Using MACE with MACE-MPA-0, we calculated the substitution energy, change in volume per atom and distance to the site's neighbours of 14 point defects in crystals that contain hafnium. The results are tabulated here.

| crystal | crystal structure | defect | substitution energy (eV) | change in volume (%) | mean distance to neighbours (Å) |
|---|---|---|---|---|---|
| Hf4CN2 | I-4m2 | O-doped, cell of 35 atoms | -1.716 | 0.3 | 2.346 |
| Zr2HfTiN2 | Amm2 | O-doped, cell of 24 atoms | -1.577 | 0.1 | 2.242 |
| Hf2W2C3 | R-3m | N-doped, cell of 28 atoms | -0.894 | -0.2 | 2.253 |
| HfMoCN | P3m1 | Zr-doped, cell of 36 atoms | 0.217 | 0.2 | 2.341 |
| HfSn3S8 | R-3m | In-doped, cell of 24 atoms | 0.459 | 0.4 | 2.661 |
| HfGeO4 | Cmmm | Ga-doped, cell of 24 atoms | 0.463 | 1.2 | 2.035 |
| HfN | rock salt | C-doped, cell of 32 atoms | 1.086 | 0.3 | 2.246 |
| HfTi3CN3 | R3m | V-doped, +4.5% biaxial strain in the (0001) plane, cell of 32 atoms | 1.587 | -0.3 | 2.196 |
| HfTiSi2Ge2 | F222 | Mn-doped, cell of 36 atoms | 1.628 | -0.3 | 2.780 |
| Hf2S | P6_3/mmc | Mo-doped, cell of 24 atoms | 1.697 | -1.5 | 2.549 |
| HfTi2CN2 | P-3m1 | Mo-doped, cell of 24 atoms | 2.006 | 0.2 | 2.212 |
| Mg4HfN4 | P-43m | C-doped, cell of 36 atoms | 3.155 | 0.8 | 2.173 |
| ZrHfN2 | Pmma | Cl-doped, cell of 32 atoms | 3.755 | 2.7 | 2.473 |
| HfWN2 | P-6m2 | Pb-doped, cell of 36 atoms | 3.782 | 1.8 | 2.470 |

We find the smallest distance to the site's neighbours for Ga-doped HfGeO4, 2.035 Å, and the largest for Mn-doped HfTiSi2Ge2, 2.780 Å. Within this table, change in volume per atom gives little indication of distance to the site's neighbours.